A comparison of crystals with the rock-salt structure by volume per atom and density

For this report I calculated the volume per atom and density of 12 crystals with the rock-salt structure with SevenNet-l3i5, using SevenNet 0.13.0, and the results are collected in the table. The column with the mean atomic mass only depends on the formula, so it is not a calculated result.

| crystal | mean atomic mass (u) | volume per atom (Å³) | density (g/cm³) |
|---|---|---|---|
| LaSb | 130 | 35.066 | 6.172 |
| CdTe | 120 | 28.847 | 6.908 |
| YSb | 105 | 29.989 | 5.832 |
| BaS | 85 | 33.658 | 4.178 |
| NbAs | 84 | 18.183 | 7.663 |
| ScSb | 83 | 25.584 | 5.410 |
| NaI | 75 | 34.880 | 3.568 |
| AgF | 63 | 15.861 | 6.641 |
| NaBr | 51 | 27.543 | 3.102 |
| CrC | 32 | 8.645 | 6.147 |
| ScC | 28 | 12.828 | 3.687 |
| LiH | 4 | 8.047 | 0.820 |

I found the largest volume per atom for LaSb, at 35.066 Å³, while the smallest belongs to LiH, at 8.047 Å³. Crystals with a higher mean atomic mass mostly have a larger volume per atom as well, though this is a tendency and not a strict rule.

For CdTe and NaI, the relation is reversed. The mean atomic mass of CdTe is higher (120 u against 75 u), but its volume per atom is smaller (28.847 Å³ against 34.880 Å³). NbAs and NaBr also do not follow the pattern. With 84 u, NbAs has the higher mean atomic mass of the two (NaBr has 51 u), but its volume per atom is smaller: 18.183 Å³ for NbAs and 27.543 Å³ for NaBr. The volume per atom increases steadily through the series ScSb 25.584 Å³, YSb 29.989 Å³, LaSb 35.066 Å³, in which one element is swapped for the next heavier one in the same group.